## On the density of states near the Fermi level, maximum zone-centre phonon frequency without LO shift and minimum optical phonon frequency of crystals of space group I4/mmm

The table below lists the density of states near the Fermi level, maximum zone-centre phonon frequency without LO shift and minimum optical phonon frequency of 11 crystals of space group I4/mmm, which I calculated with HISS in the unnamed code.

```
crystal  DOS within 0.2 eV of the Fermi level (states/eV per atom)  max. phonon at Γ, no LO shift (cm⁻¹)  min. optical phonon at Γ (cm⁻¹)
Zr3Ag                                                          1.0                                192.86                            51.95
Pt3Re                                                          0.5                                204.18                           118.85
Nb2V                                                           1.2                                216.09                           133.36
Zr3Sn                                                          0.6                                219.08                           127.48
Zr3In                                                          0.6                                221.12                           122.24
MgZr3                                                          0.6                                265.13                            75.63
V2W                                                            0.9                                277.40                           192.29
WSi2                                                           0.0                                462.25                           272.01
Zr3C2N                                                         0.2                                635.45                           194.53
Hf3C2N                                                         0.1                                665.92                           141.65
Ti3C2N                                                         0.2                                718.86                           277.11
```

Of the crystals in the table, Nb2V has the highest density of states near the Fermi level (1.2 states/eV per atom) and WSi2 the lowest (0.0 states/eV per atom). If I compare two crystals from the table, the one with the higher maximum zone-centre phonon frequency without LO shift more often than not has the lower density of states near the Fermi level. I would point to V2W and Pt3Re as a case that goes against this. Although V2W has the higher maximum zone-centre phonon frequency without LO shift (277.40 cm⁻¹, compared with 204.18 cm⁻¹), its density of states near the Fermi level (0.9 states/eV per atom) is higher than that of Pt3Re (0.5 states/eV per atom). Here is another case that does not fit. Compared with WSi2, Ti3C2N has the higher maximum zone-centre phonon frequency without LO shift, 718.86 cm⁻¹ against 462.25 cm⁻¹, and still its density of states near the Fermi level is higher: 0.2 states/eV per atom as opposed to 0.0 states/eV per atom. The maximum zone-centre phonon frequency without LO shift hardly separates Nb2V from Zr3Sn, at 216.09 cm⁻¹ and 219.08 cm⁻¹, while the density of states near the Fermi level does, at 1.2 states/eV per atom and 0.6 states/eV per atom. If I average the density of states near the Fermi level over the 3 crystals that contain carbon, I get 0.2 states/eV per atom. For the rest the mean is 0.7 states/eV per atom.